# Computed minimum optical phonon frequency and longitudinal speed of sound for crystals of three elements

Each row of the table belongs to one of 18 crystals of three elements and gives minimum optical phonon frequency and longitudinal speed of sound, calculated with MACE-MPA-0 in MACE.

```
crystal             min. optical phonon at Γ (cm⁻¹)  longitudinal speed of sound (km/s)
Y4AlN5 (C2/m)                                  -165                                7.25
CoAgAu2 (Pmm2)                                   50                                3.40
Pd6Si2Ge (P-6)                                   55                                4.86
CdSn2O5 (Cmcm)                                   56                                5.38
Nb7NiSi8 (Pm)                                    60                                6.28
SrLi4N2 (I4_1/amd)                               61                                5.86
ZrSnH4 (R-3m)                                    62                                5.05
Fe2Co2Pd (R3m)                                   66                                5.27
TaIr2Mo (P4/mmm)                                 67                                5.25
NiPdGe2 (Pmn2_1)                                 78                                4.58
Zn5CoO6 (Cm)                                     90                                5.84
TaW2N3 (P-62c)                                  102                                6.40
SiSn3O8 (Immm)                                  103                                7.04
Ta5V3N8 (Fmm2)                                  104                                6.43
Al3P2N (C222)                                   118                                7.92
Co2NiCu (Imm2)                                  131                                5.64
LuTiN2 (P4/mmm)                                 158                                6.99
LiCuH2 (R-3m)                                   209                                4.02
```

Across the table, the minimum optical phonon frequency and the longitudinal speed of sound vary without a clear connection. For the 6 crystals that contain nitrogen, the mean longitudinal speed of sound comes to 6.81 km/s. The other crystals give a mean of 5.22 km/s. Of the crystals in the table, Al3P2N has the highest longitudinal speed of sound, 7.92 km/s, and CoAgAu2 the lowest longitudinal speed of sound, 3.40 km/s. In the phonon table, a negative frequency stands for an imaginary one. Any such entry means that the structure is not stable in this form.